### Computed band gap, mean nearest-neighbour distance and formation energy of crystals that contain selenium

Listed are 20 crystals that contain selenium with their band gap, mean nearest-neighbour distance and formation energy, as calculated in VASP with SCAN. The mean atomic mass was not calculated but followed from the formula.

| crystal | structure | band gap (eV) | mean nearest-neighbour distance (Å) | formation energy (eV/atom) | mean atomic mass (u) |
|---|---|---|---|---|---|
| Li6SeC | P-6m2 | 0.00 | 2.18 | −0.315 | 16.6 |
| Ca3SeS2 | P-6m2 | 2.32 | 2.88 | −2.330 | 43.9 |
| Sc2PSe | R-3m | 0.00 | 2.65 | −1.830 | 50.0 |
| LiY3Se2S3 | P-62m | 2.49 | 2.49 | −1.745 | 58.6 |
| AlAgSe2 | I-42d | 1.71 | 2.46 | −0.707 | 73.2 |
| Sc2TeSe | R-3m | 0.00 | 2.77 | −1.506 | 74.1 |
| Mg3PbSe4 | Pm-3m | 0.00 | 2.85 | −1.099 | 74.5 |
| LuScAl2Se6 | P2_1/c | 0.81 | 2.49 | −1.299 | 74.8 |
| GeSnSeS | R3m | 0.41 | 2.68 | −0.282 | 75.6 |
| MgCd2Se3 | P3m1 | 1.45 | 2.61 | −0.941 | 81.0 |
| Ge6Te5Se | Cm | 0.53 | 2.78 | −0.065 | 96.1 |
| ZrHfSe4 | P-4m2 | 0.55 | 2.66 | −1.186 | 97.6 |
| SnSe | rock salt | 0.00 | 3.00 | −0.373 | 98.8 |
| ScAuSe2 | R-3m | 0.98 | 2.46 | −1.167 | 100.0 |
| Hf3Nb2Se10 | I4/mmm | 0.00 | 2.78 | −0.738 | 100.7 |
| WSe3 | P-42_1m | 0.61 | 2.29 | 0.022 | 105.2 |
| IrSe2 | rutile | 0.00 | 2.44 | −0.073 | 116.7 |
| Au3AsSe3 | R3c | 1.27 | 2.42 | −0.088 | 129.0 |
| PtSe | P4_2/mmc | 0.38 | 2.41 | −0.398 | 137.0 |
| Pb3Te2Se | C2/m | 0.76 | 3.14 | −0.464 | 159.3 |

In this set, formation energy and band gap appeared unrelated. A mean band gap of 1.74 eV was found for the 3 crystals that contain sulfur, and of 0.53 eV for the others.